This table holds electron affinity and minimum direct gap for 10 films with (11-20) faces. The calculations used WC as implemented in SIESTA 5.4.2. All crystal structures had been relaxed with PBEsol before these calculations.

```
crystal            crystal structure             film  electron affinity (eV)  minimum direct gap (eV)
GaIn2SbAs2(11-20)               P3m1            8.6 Å                    3.81                    0.956
AlAs(11-20)                 wurtzite            4.0 Å                    3.62                    2.143
Si(11-20)                   P6_3/mmc  9.6 Å, H-capped                    3.48                    1.578
ScAlN2(11-20)                   P3m1            6.7 Å                    1.79                    2.442
SiGe2Sn(11-20)                  P3m1  8.2 Å, H-capped                    3.22                    1.659
Al2TeC(11-20)                    R3m            7.3 Å                    3.78                    0.854
GaInN2(11-20)                   P3m1            6.7 Å                    4.45                    1.042
InBSbP(11-20)                   P3m1            3.9 Å                    4.15                    0.999
LiTaO3(11-20)                    R3c           10.3 Å                    3.36                    3.361
CdSiN2(11-20)                    R3m            6.3 Å                    4.44                    0.806
```

LiTaO3(11-20) has the largest minimum direct gap, at 3.361 eV. CdSiN2(11-20) has the smallest minimum direct gap, at 0.806 eV. A larger electron affinity tends to go with a smaller minimum direct gap. Compare GaInN2(11-20) and Al2TeC(11-20). GaInN2(11-20) has a larger electron affinity (4.45 eV, against 3.78 eV for Al2TeC(11-20)), but a larger minimum direct gap (1.042 eV, against 0.854 eV). Crystals that contain indium (3 of them) average 0.999 eV in minimum direct gap, the rest 1.835 eV.